Calculations with PBEsol, run in the unnamed plane-wave code, supplied the volume per atom and density of the 10 crystals of space group Pm-3n collected in the table below. The mean atomic mass shown alongside follows from the formula alone and is not a calculated result.

```
crystal  volume per atom (Å³)  density (g/cm³)  mean atomic mass (u)
Y                        31.9              4.6                    89
SrB3C3                    8.1              4.6                    22
Mo3Si                    14.4              9.1                    79
GaN                      14.0              5.0                    42
Ca                       40.8              1.6                    40
AlN                      12.7              2.7                    20
Zr                       22.0              6.9                    91
Sr                       52.5              2.8                    88
BN                        7.2              2.9                    12
Te                       27.4              7.7                   128
```

Of all the crystals listed, Sr has the largest volume per atom, namely 52.5 Å³, and BN the smallest, namely 7.2 Å³. There is a general trend linking the two properties. Crystals whose mean atomic mass is higher mostly have a volume per atom that is larger too.

Not every crystal follows suit. Although Zr exceeds Ca in mean atomic mass, with 91 u against 40 u, its volume per atom of 22.0 Å³ is smaller than that of Ca, which is 40.8 Å³. When only one element changes, down a group of the periodic table, the volume per atom rises each time: BN 7.2 Å³, AlN 12.7 Å³, GaN 14.0 Å³. Among the 3 entries that contain nitrogen, the mean volume per atom is 11.3 Å³, while for the others it is 28.2 Å³.